We calculated the density and volume per atom of 12 crystals that contain lanthanum with PET-MAD-S 1.6 in UPET 0.3.1, and the results are listed below. The mean atomic mass is not a result of the calculations. It follows directly from the formula.

```
crystal                    density (g/cm³)  mean atomic mass (u)  volume per atom (Å³)
LaGa3Ag (I-4m2)                        7.5                 91.19                20.273
LaGa2Pd2 (P4/nmm)                      8.3                 98.24                19.590
LaP (rock salt)                        5.2                 84.94                27.353
LaTiO3 (cubic perovskite)              6.4                 46.95                12.137
LaMgHg2 (Heusler)                      9.3                141.10                25.087
LaMg2 (Immm)                           3.8                 62.51                27.655
LaSiGe (I-4m2)                         5.9                 79.88                22.438
La2GaAu4Sb (R-3m)                     11.3                157.15                23.037
La4Mg3Zn (Im-3m)                       4.7                 86.74                30.329
LaSbTe (P4/nmm)                        6.8                129.42                31.644
KLaHfNbO6 (F-43m)                      6.8                 54.54                13.408
LaPt2GeAs (Pmm2)                      11.5                135.32                19.609
```

Looking down the density column, the largest value belongs to LaPt2GeAs (11.5 g/cm³) and the smallest to LaMg2 (3.8 g/cm³). A higher mean atomic mass mostly goes with a higher density here, although the trend is not strict. La4Mg3Zn goes against this: its mean atomic mass is higher than that of KLaHfNbO6 (86.74 u against 54.54 u), yet its density is lower (4.7 g/cm³ against 6.8 g/cm³). Although the atoms of La4Mg3Zn are heavier than those of KLaHfNbO6, La4Mg3Zn is the less dense of the two. This is because each atom occupies more space, 30.329 Å³ compared with 13.408 Å³. Density is mean atomic mass over volume per atom, so the volume wins out here. Taking the 3 crystals that contain gallium on their own, their density averages 9.0 g/cm³. For the remaining crystals the mean is 6.7 g/cm³.